Formation energy and volume per atom in crystals that contain gallium

Calculations with PET-OMAD-S+D3(BJ) in UPET 0.3.1 give the formation energy and volume per atom shown here. The set holds 13 crystals that contain gallium. The formula fixes the mean atomic mass. It is not an output of the calculations.

| crystal | mean atomic mass (u) | formation energy (eV/atom) | volume per atom (Å³) |
|---|---|---|---|
| GaAg2BTe3Se (P1) | 95 | 0.01 | 24.41 |
| GaN (NiAs type) | 42 | -0.15 | 9.45 |
| Ga2InAs3 (P3m1) | 80 | -0.20 | 23.79 |
| Ga4InAs5 (I-4m2) | 77 | -0.23 | 23.03 |
| Ga5SbAs2P2 (I-4m2) | 68 | -0.25 | 21.97 |
| GaInP2 (Aem2) | 62 | -0.25 | 21.97 |
| Al2Ga3InAs6 (P31m) | 69 | -0.26 | 22.91 |
| Al2GaB3N6 (Amm2) | 20 | -0.33 | 10.89 |
| GaAl3As4 (P-43m) | 56 | -0.33 | 22.21 |
| ScGaIn2N4 (R-3m) | 50 | -0.56 | 11.18 |
| GaN (zinc blende) | 42 | -0.68 | 11.19 |
| GaAlN2 (P3m1) | 31 | -1.11 | 10.74 |
| Sc2GaInN4 (P4mm) | 41 | -1.12 | 10.90 |

Volume per atom spans from 9.45 Å³ for GaN (NiAs type) to 24.41 Å³ for GaAg2BTe3Se. So GaAg2BTe3Se has the largest volume per atom and GaN (NiAs type) the smallest volume per atom. As a rule, a larger volume per atom goes with a higher mean atomic mass. Some crystals may not follow it. Take Al2GaB3N6 and GaN (NiAs type). Al2GaB3N6 has the larger volume per atom, 10.89 Å³ against 9.45 Å³. But its mean atomic mass is lower, 20 u against 42 u. Of the crystals listed, 6 contain nitrogen. On average their volume per atom is 10.72 Å³, against 22.90 Å³ for the rest.